The following table gives the formation energy, volume per atom and density for 15 crystals that contain palladium. Every entry is the result of a MACE-MPA-0 calculation performed with MACE.

\begin{tabular}{lrrrr}
\hline
crystal & structure & formation energy (eV/atom) & volume per atom (Å³) & density (g/cm³) \\
\hline
Ni12Pd2Pt & C2/m & 0.05 & 12.041 & 10.226 \\
Mn2FeNi4Pd & P-4m2 & -0.05 & 12.281 & 8.568 \\
MgPd4O8 & R-3m & -0.79 & 12.955 & 5.699 \\
Y2PdO4 & I4/mmm & -2.70 & 13.397 & 6.166 \\
Co3PdSi8 & Cmmm & -0.41 & 13.656 & 5.146 \\
PdRuSi & P-62m & -0.46 & 14.034 & 9.291 \\
Pd2Ir2SiGe & P-6m2 & -0.18 & 14.244 & 13.562 \\
PdPtRu2Si4 & Pm & -0.65 & 14.411 & 8.872 \\
Al3Pd4Ge & R3 & -0.79 & 14.780 & 8.135 \\
NiPd2IrGe4 & Pm & -0.37 & 15.668 & 9.993 \\
ScZnAlPd & F-43m & -0.66 & 16.316 & 6.202 \\
CoPdSn2 & Pnnm & -0.22 & 18.997 & 8.802 \\
Cu2Au4Pd3Sb3 & P3m1 & 0.06 & 21.097 & 10.491 \\
Cs2Pd3Se4 & Fmmm & -0.76 & 30.153 & 5.513 \\
CsRbHgPdI6 & P4/nmm & -0.91 & 45.556 & 4.691 \\
\hline
\end{tabular}

No crystal in the table exceeds CsRbHgPdI6 in volume per atom (45.556 Å³), and none falls below Ni12Pd2Pt (12.041 Å³). For these crystals, formation energy and volume per atom seem to vary independently of one another.